Results for crystals that contain cobalt: mean nearest-neighbour distances

Below are the mean nearest-neighbour distances of 15 crystals that contain cobalt. They were calculated, not measured. The method was SevenNet-0, and the program was SevenNet. The column of mean atomic mass was not calculated. It is derived from each formula.

```
crystal	structure	mean atomic mass (u)	mean nearest-neighbour distance (Å)
Ba2CoReO6	Fm-3m	61.6	2.15
Ti2Co12P7	P-6	48.6	2.22
Co3As	Pm-3n	62.9	2.32
Co4Si3Ge	R3	49.1	2.34
CoNiPd2Si8	Pmmm	46.3	2.36
CoNiSi2	Pmm2	43.4	2.36
Fe13Co3	P4/mmm	56.4	2.47
Zr2CoSi2	C2/m	59.5	2.47
Mn3Co2Ni	P-3m1	56.9	2.48
Co2NiRu3	P-3m1	80.0	2.48
YCo5	P6/mmm	63.9	2.50
Co7Cu2Ag3	P3m1	71.9	2.52
Co3Ni2Pd5	P3m1	82.6	2.56
CoIr2	C2/c	147.8	2.61
CoPt	R-3m	127.0	2.66
```

The mean nearest-neighbour distance ranges from 2.15 Å for Ba2CoReO6 to 2.66 Å for CoPt. Crystals with a higher mean atomic mass mostly have a larger mean nearest-neighbour distance as well. Ba2CoReO6 and CoNiPd2Si8 go against this tendency. Ba2CoReO6 has the higher mean atomic mass, 61.6 u against 46.3 u. Yet its mean nearest-neighbour distance is smaller, 2.15 Å against 2.36 Å.